Table of ionisation energy and electron affinity for films that contain gallium

With GPAW, the ionisation energy and electron affinity were computed at the HSE06@PBE level for 18 films that contain gallium, which are collected in the following table. The geometries are those obtained from an earlier relaxation with PBE.

| crystal | crystal structure | film | ionisation energy (eV) | electron affinity (eV) |
|---|---|---|---|---|
| Al2GaSb3(010) | Imm2 | 6.6 Å | 5.03 | 4.417 |
| AlGaSbAs(11-20) | R3m | 10.6 Å | 5.12 | 4.059 |
| GaAs(110) | zinc blende | 8.2 Å | 5.32 | 3.607 |
| AlGa4As5(010) | Cm | 8.2 Å | 5.41 | 3.729 |
| Ga2InAsP2(100) | Imm2 | 6.1 Å | 5.56 | 4.411 |
| AlGaInAs3(010) | Imm2 | 4.2 Å | 5.61 | 3.598 |
| GaAlAs2(11-20) | P3m1 | 8.1 Å | 5.71 | 3.519 |
| Al10Ga5As9P6(100) | – | 10 Å, P at the surface | 5.73 | 4.175 |
| Ga3In2P5(010) | Cm | 8.0 Å | 5.75 | 3.724 |
| GaInAsP(11-20) | P3m1 | 6.2 Å | 5.77 | 4.120 |
| Al2GaAs2P(100) | I-4m2 | 4.0 Å | 5.94 | 3.398 |
| AlGa2InP4(010) | Cm | 7.9 Å | 5.96 | 3.535 |
| GaP(11-20) | wurtzite | 3.9 Å | 6.28 | 3.525 |
| GaAl3N4(010) | Cm | 4.7 Å | 6.28 | 3.312 |
| GaAgSe2(110) | I-42d | 6.4 Å | 6.45 | 3.981 |
| GaN(10-10) | – | 11 Å, Ga at the surface | 6.51 | 3.875 |
| Ga2S3(11-20) | R-3c | 9.3 Å | 6.93 | 5.451 |
| AlGaTeO6(100) | P-42_1m | 9.1 Å | 9.12 | 6.386 |

Within this set of crystals, the electron affinity cannot be inferred from the ionisation energy, since no clear connection between the two is present. At the upper end of the range of ionisation energy lies AlGaTeO6(100) with 9.12 eV. At the lower end lies Al2GaSb3(010) with 5.03 eV.